Calculated band gap and density of crystals that contain oxygen

Below are 13 crystals that contain oxygen. For each one the band gap and density were calculated with PBE, using CP2K.

| crystal | structure | band gap (eV) | density (g/cm³) |
|---|---|---|---|
| Ir3MoO8 | C2/m | 0.0 | 10.0 |
| CO2 | Pna2_1 | 7.3 | 3.1 |
| Li4VInO6 | Cm | 2.5 | 3.3 |
| LiTaNbHO6 | R3 | 2.9 | 6.4 |
| Si3PbO8 | Cmmm | 1.4 | 6.1 |
| TiO2 | P6_3/mmc | 3.2 | 1.8 |
| WO3 | Pbcm | 1.3 | 6.8 |
| ZrHfPb2O6 | Pmm2 | 2.2 | 8.9 |
| NbWO4 | Pmmm | 0.0 | 8.1 |
| ZrHf2SnO8 | P1 | 3.4 | 8.0 |
| LuNb2AlO8 | Cm | 3.1 | 5.2 |
| LaTaO4 | Cmmm | 2.4 | 7.1 |
| AuBO2 | P3m1 | 0.0 | 9.7 |

Of all the crystals, Ir3MoO8 has the highest density. It is 10.0 g/cm³. At the other end stands TiO2, with 1.8 g/cm³. As a rule, the band gap is smaller in the crystals whose density is higher. The rule is not strict. The trend fails for ZrHf2SnO8 and Li4VInO6. Their density values are 8.0 g/cm³ and 3.3 g/cm³. Their band gap values are 3.4 eV and 2.5 eV. The band gap of ZrHf2SnO8 is larger, although its density is higher. NbWO4 and ZrHf2SnO8 have nearly the same density, 8.1 g/cm³ and 8.0 g/cm³. Their band gap differs clearly: 0.0 eV against 3.4 eV.